## Results for crystals of space group P-3m1: longitudinal speed of sound, density and Poisson's ratio

The table lists the longitudinal speed of sound, density and Poisson's ratio of 10 crystals of space group P-3m1, calculated with PET-MAD-S 1.6 in UPET 0.3.1.

```
crystal,longitudinal speed of sound (km/s),density (g/cm³),Poisson's ratio
Sc2VN3,9.7,4.97,0.219
NbMoN2,8.0,8.64,0.234
Nb4Si2CN,7.2,6.84,0.284
ZrNbN2,6.9,7.67,0.304
NaLiNb2O4,6.8,5.67,0.219
Ge2PbS3,4.4,5.59,0.251
Ge2PbSe3,3.9,6.58,0.257
CuAuGe2,3.9,9.73,0.362
V2In4O7,3.4,4.88,0.367
CaLa3Sn2,3.4,6.10,0.307
```

The highest density was found for CuAuGe2, at 9.73 g/cm³. The lowest density belonged to V2In4O7, at 4.88 g/cm³. No clear relation between density and longitudinal speed of sound was seen in this table. Sc2VN3 and V2In4O7 had nearly the same density (4.97 g/cm³ and 4.88 g/cm³), but their longitudinal speed of sound differed clearly (9.7 km/s against 3.4 km/s).